## Table of density of states near the Fermi level and change in volume per atom, point defects in crystals that contain niobium

Below are the density of states near the Fermi level and change in volume per atom of 9 point defects in crystals that contain niobium, each obtained from a PBEsol calculation in Quantum ESPRESSO.

| crystal | crystal structure | defect | DOS within 0.4 eV of the Fermi level (states/eV per atom) | change in volume (%) |
|---|---|---|---|---|
| TiNbN2 | I4_1/amd | 25% S | 0.454 | 20.394 |
| Nb2AsC | P6_3/mmc | 12.5% N | 0.371 | -0.222 |
| NbC | rock salt | B-doped, cell of 32 atoms | 0.365 | 0.524 |
| Nb2N | P-31m | S-doped, cell of 27 atoms | 0.493 | 3.390 |
| NbSiC2 | R3m | Ga-doped, cell of 28 atoms | 0.371 | 1.230 |
| Ta6NbC7 | R-3m | 14.3% Si | 0.407 | 7.692 |
| HfTiNbC3 | P3m1 | 16.7% N | 0.272 | -0.813 |
| Nb4C3 | R-3m | N-doped, cell of 28 atoms | 0.335 | -0.180 |
| TiNbB4 | P6/mmm | P-doped, cell of 24 atoms | 0.313 | 3.387 |

In most cases, the change in volume per atom is larger where the density of states near the Fermi level is higher. Nb2AsC with 12.5% N runs against this: its density of states near the Fermi level is higher than that of P-doped TiNbB4 (0.371 states/eV per atom against 0.313 states/eV per atom), yet its change in volume per atom is smaller (-0.222 % against 3.387 %). The highest density of states near the Fermi level belongs to S-doped Nb2N, at 0.493 states/eV per atom. The lowest density of states near the Fermi level belongs to HfTiNbC3 with 16.7% N, at 0.272 states/eV per atom.